### Calculated band gaps for crystals that contain nitrogen

We calculated band gaps for 8 crystals that contain nitrogen. The method was PBE, and the program was Quantum ESPRESSO. These calculations start from structures already relaxed with PBEsol. The formula of each crystal fixes its mean atomic mass. The calculations play no part in it.

```
crystal          band gap (eV)  mean atomic mass (u)
Zr4CN3 (R-3m)             0.00                 52.37
YSc2Al3N6 (C2)            0.90                 28.65
Hf2TiCN2 (I4mm)           0.00                 74.15
ZrMoN2 (R-3m)             0.00                 53.80
Si3N4 (Fd-3m)             3.41                 20.04
ScGaN2 (R-3m)             1.47                 35.67
Al3B2N5 (R3m)             3.08                 17.26
CrW2CN2 (Amm2)            0.00                 76.62
```

The mean band gap is 0.00 eV among the 3 crystals that contain carbon. It is 1.77 eV among the others. Where the mean atomic mass is higher, the band gap is usually smaller. One exception involves Si3N4 and Al3B2N5. Of the two, Si3N4 has the higher mean atomic mass, 20.04 u to 17.26 u. Its band gap, at 3.41 eV, is larger than the 3.08 eV of Al3B2N5.